**Computed minimum direct gap and effective hole mass for crystals of two elements**

The following table gives the minimum direct gap and effective hole mass for 11 crystals of two elements. Every entry is the result of an LDA calculation performed with FLEUR. The atomic positions and cell shapes are those obtained by an earlier relaxation with PBEsol.

```
crystal     structure  minimum direct gap (eV)  hole mass (mₑ)
CdTe         wurtzite                     0.52            0.14
Hf3N4           Fd-3m                     0.86            0.62
ZnS            P6_3mc                     2.00            0.38
Li3P         P6_3/mmc                     2.02            0.66
ZnS          wurtzite                     2.03            0.41
KH          rock salt                     3.06            1.03
Li2Te    antifluorite                     3.10            0.45
HfO2         fluorite                     3.62            0.71
PbF2             Pnma                     4.42            1.62
SrCl2        fluorite                     5.13            1.00
Al2O3             R-3                     5.85            2.00
```

- The largest minimum direct gap in the table belongs to Al2O3 and the smallest to CdTe.
- Looking down the table, I see that the crystals with a larger minimum direct gap mostly show a larger effective hole mass too.
- A counterexample: ZnS (wurtzite) (minimum direct gap 2.03 eV, effective hole mass 0.41 mₑ) and Hf3N4 (minimum direct gap 0.86 eV, effective hole mass 0.62 mₑ). The minimum direct gap of ZnS (wurtzite) is larger, yet its effective hole mass is smaller.